## Change in volume per atom and distance to the site's neighbours for point defects in crystals that contain gallium

The following 16 point defects in crystals that contain gallium are listed with their change in volume per atom and distance to the site's neighbours, as calculated in UPET 0.3.1 with PET-OMAD-S+D3(BJ).

\begin{tabular}{lrrrr}
\hline
crystal & crystal structure & defect & change in volume (\%) & mean distance to neighbours (Å) \\
\hline
GaInO3 & R-3 & 12.5\% Si & -1.149 & 1.8318 \\
Ga3InCu4O8 & P2/m & Al-doped, cell of 32 atoms & -1.055 & 1.9439 \\
GaAlSb2 & P3m1 & C-doped, cell of 36 atoms & -4.387 & 2.0309 \\
GaInP2 & R3m & S-doped, cell of 28 atoms & -0.013 & 2.1993 \\
GaP & wurtzite & Si-doped, −0.75\% biaxial strain in the (0001) plane, cell of 36 atoms & -0.351 & 2.2690 \\
AlGa3P4 & P-42m & 16.7\% Si, +2.4\% biaxial strain in the (001) plane & -0.970 & 2.3070 \\
GaIn3AsP3 & Cm & Zn-doped, cell of 32 atoms & -1.604 & 2.3562 \\
Ga3SbAs2 & P3m1 & Ge-doped, cell of 24 atoms & -0.041 & 2.3984 \\
Al7GaAs4P4 & Pmm2 & 25\% Ge & 0.726 & 2.4294 \\
AlGa2SbAs2 & P3m1 & 5.56\% Zn & -0.216 & 2.4869 \\
Ga3As2P & P3m1 & Sn-doped, cell of 24 atoms & 3.048 & 2.5300 \\
GaIn2As3 & I-4m2 & S-doped, cell of 30 atoms & -0.386 & 2.5398 \\
AlGaIn2As4 & R3m & Hg-doped, cell of 32 atoms & 1.066 & 2.5785 \\
Ga2TeSe & P6\_3mc & 12.5\% Sb, +0.8\% biaxial strain in the (0001) plane & -0.281 & 2.5859 \\
AlGa2Sb3 & Pm & Sn-doped, cell of 24 atoms & 1.802 & 2.7787 \\
GaInTeSe & R3m & 25\% I, −1.5\% biaxial strain in the (0001) plane & 0.768 & 2.8028 \\
\hline
\end{tabular}

As a tendency, change in volume per atom is larger in crystals whose distance to the site's neighbours is larger. The tendency does not hold for S-doped GaIn2As3 and S-doped GaInP2. Although the distance to the site's neighbours of S-doped GaIn2As3 (2.5398 Å) is larger than that of S-doped GaInP2 (2.1993 Å), its change in volume per atom (-0.386 %) is smaller than that of S-doped GaInP2 (-0.013 %). The distance to the site's neighbours of Sn-doped Ga3As2P (2.5300 Å) is close to that of S-doped GaIn2As3 (2.5398 Å). Their changes in volume per atom differ clearly: 3.048 % against -0.386 %.